Here we give calculated ionisation energy and electron affinity for 14 single layers. All values come from LDA runs in PySCF. Structural relaxation was done separately, with PBEsol.

```
crystal	ionisation energy (eV)	electron affinity (eV)
Sn4TeSe3	4.4	3.777
Zn2PCl	4.4	4.345
SnPbSeS	4.5	3.477
PtTe2	4.9	4.128
SnAsSe3	5.3	4.653
TiTeSe	5.5	5.460
BiSb3Se6	5.6	5.040
SrBiSe2F	5.7	5.028
ZrHfSe4	5.7	5.376
CdI2	6.5	4.060
CrAlBr6	6.6	4.996
HfS2	6.7	5.538
HgGeBr6	7.0	5.661
HgGeCl6	7.6	5.234
```

In this set, the electron affinity is largest for HgGeBr6 (5.661 eV) and smallest for SnPbSeS (3.477 eV). On the whole, entries whose electron affinity is larger also show a higher ionisation energy. Compare TiTeSe and CrAlBr6: TiTeSe has the larger electron affinity, 5.460 eV against 4.996 eV, yet its ionisation energy of 5.5 eV is lower than the 6.6 eV found for CrAlBr6. Here too the tendency fails, for SnAsSe3 and CdI2. SnAsSe3 has the larger electron affinity (4.653 eV against 4.060 eV), and still its ionisation energy is lower (5.3 eV against 6.5 eV for CdI2). The 3 crystals that contain tin have a mean electron affinity of 3.969 eV, the others 4.988 eV. For PtTe2 and CdI2, the electron affinity barely differs (4.128 eV, 4.060 eV), while the ionisation energy does (4.9 eV, 6.5 eV).